# Crystals that contain germanium compared by band gaps

For 11 crystals that contain germanium, the band gaps were calculated with WC using GPAW, and the results are collected below. The structures used here come from an earlier relaxation with r2SCAN. Unlike the other columns, the mean atomic mass is not computed but simply read off from the formula.

| crystal | mean atomic mass (u) | band gap (eV) |
|---|---|---|
| Ge5Sn (P3m1) | 80 | 0.000 |
| HfGeSe (P4/nmm) | 110 | 0.000 |
| GeSnBiSb3Te8 (Pm) | 128 | 0.000 |
| Ti3Co3Si2Ge (P-6) | 50 | 0.000 |
| Hf4GeSn3 (P-43m) | 143 | 0.000 |
| SiGe (Ama2) | 50 | 0.431 |
| Ge2BiSbS5 (Cm) | 71 | 0.487 |
| Hf3GeO8 (Pmmm) | 61 | 1.531 |
| HfGeO4 (R-3m) | 53 | 1.583 |
| ZrGe3O8 (C2/m) | 36 | 1.922 |
| SiGeN2O (P2_1) | 29 | 3.903 |

Averaged over the 4 crystals that contain oxygen, the band gap is 2.235 eV. For the rest it is 0.131 eV. A larger band gap tends to come with a lower mean atomic mass in this table. It does not hold for Ge2BiSbS5 and Ti3Co3Si2Ge. Here the crystal with the larger band gap, Ge2BiSbS5 (0.487 eV against 0.000 eV), is also the one whose mean atomic mass is higher (71 u against 50 u). Likewise, Hf3GeO8 does not follow the pattern relative to SiGe. Its band gap is larger (1.531 eV, compared with 0.431 eV for SiGe), and yet its mean atomic mass of 61 u is higher than the value of 50 u for SiGe. The band gaps here come from WC, which usually gives smaller values than experiment.